Crystals that contain tin and their calculated minimum direct gap and effective electron mass

For 9 crystals that contain tin, the minimum direct gap and effective electron mass given below were calculated at the rSCAN level using VASP 6.6.1. All calculations start from geometries previously relaxed with r2SCAN. The values of mean atomic mass derive from the composition, not from the calculations.

```
crystal    structure  minimum direct gap (eV)  mean atomic mass (u)  electron mass (mₑ)
Si14GeSn       P-4m2                      0.5                    37               0.270
ZrSnS4          Imma                      0.7                    56               0.260
CsLaSn2O6     P4/mmm                      2.0                    61               0.212
HfSiSn2O8       Pmmm                      2.3                    48               0.312
SrCaSn2O6      Fm-3m                      2.4                    46               0.237
Si2SnN4       P2_1/m                      2.8                    33               0.409
ZrSnPb2O6     P4/mmm                      2.9                    72               0.298
Si3SnO8        P-4m2                      4.3                    28               0.753
Sr2ZrSnO6       I4/m                      4.7                    48               0.524
```

A larger minimum direct gap is, for the most part, accompanied by a larger effective electron mass. The tendency does not hold for CsLaSn2O6 and Si14GeSn. Although CsLaSn2O6 has a larger minimum direct gap (2.0 eV, against 0.5 eV for Si14GeSn), its effective electron mass of 0.212 mₑ is smaller than the 0.270 mₑ of Si14GeSn. Of all entries, the effective electron mass is largest for Si3SnO8, at 0.753 mₑ, and smallest for CsLaSn2O6, at 0.212 mₑ.